# Computed minimum direct gap, electron affinity and surface energy for a set of films with (010) faces

We calculated the minimum direct gap, electron affinity and surface energy of 11 films with (010) faces with PBE as implemented in Quantum ESPRESSO, and the values are collected in the table.

\begin{tabular}{lrrrrr}
\hline
crystal & crystal structure & film & minimum direct gap (eV) & electron affinity (eV) & surface energy (J/m²) \\
\hline
Sc2TiSiO7(010) & Cm & 4.4 Å & 3.18 & 2.2 & 1.3 \\
ZnSiN2(010) & Pna2\_1 & 12.6 Å & 2.67 & 3.6 & 1.9 \\
Mg2TeS(010) & Cm & 6.5 Å & 2.44 & 3.1 & 0.4 \\
ScAl2GaN4(010) & Cm & 6.5 Å & 2.37 & 2.8 & 1.6 \\
Li2AlGaO4(010) & C2/m & 4.3 Å & 1.94 & 3.4 & 1.8 \\
Cd3TeSeS(010) & Cm & 8.8 Å & 1.44 & 4.2 & 0.2 \\
Ag2GeS3(010) & Cmc2\_1 & 7.0 Å & 1.25 & 4.5 & 0.2 \\
AlBN2(010) & Cm & 4.0 Å & 1.15 & 3.7 & 2.5 \\
Cd3HgSe2S2(010) & Cm & 10.8 Å & 1.14 & 4.5 & 0.2 \\
CdSn2Te2Se(010) & P2\_1/m & 8.8 Å & 1.00 & 4.1 & 0.1 \\
AlIn2Cu3O6(010) & C2/m & 4.8 Å & 0.39 & 4.0 & 1.0 \\
\hline
\end{tabular}

On the whole, the electron affinity and the minimum direct gap moved in opposite directions: crystals whose electron affinity was larger mostly had a smaller minimum direct gap. Compared with AlIn2Cu3O6(010), Ag2GeS3(010) had a larger electron affinity (4.5 eV against 4.0 eV) but a larger minimum direct gap (1.25 eV against 0.39 eV), contrary to the trend.